**Bulk modulus, density, Poisson's ratio and Young's modulus of crystals that contain oxygen**

This table gives calculated values of the bulk modulus, density, Poisson's ratio and Young's modulus for 6 crystals that contain oxygen. The calculations used PBEsol as implemented in Quantum ESPRESSO.

```
crystal	structure	bulk modulus (GPa)	density (g/cm³)	Poisson's ratio	Young's modulus (GPa)
NaO	Immm	48.28	2.45	0.2775	64.5
BNO4	I-4	121.71	3.06	0.1815	232.6
Rb2MgC2O6	R-3m	51.73	3.66	0.2963	63.2
TiO2	fluorite	273.69	4.86	0.3555	237.3
Y3GaO6	R3	152.71	5.55	0.3225	162.6
ScInO3	R3c	175.90	5.70	0.3224	187.2
```

As a rule, the crystals with the higher density are also those whose bulk modulus is higher. Rb2MgC2O6 and BNO4 go against this tendency. The density of Rb2MgC2O6 is higher (3.66 g/cm³ against 3.06 g/cm³), while its bulk modulus is lower: 51.73 GPa against 121.71 GPa. Among these crystals, the density is highest for ScInO3 and lowest for NaO, at 5.70 g/cm³ and 2.45 g/cm³ respectively.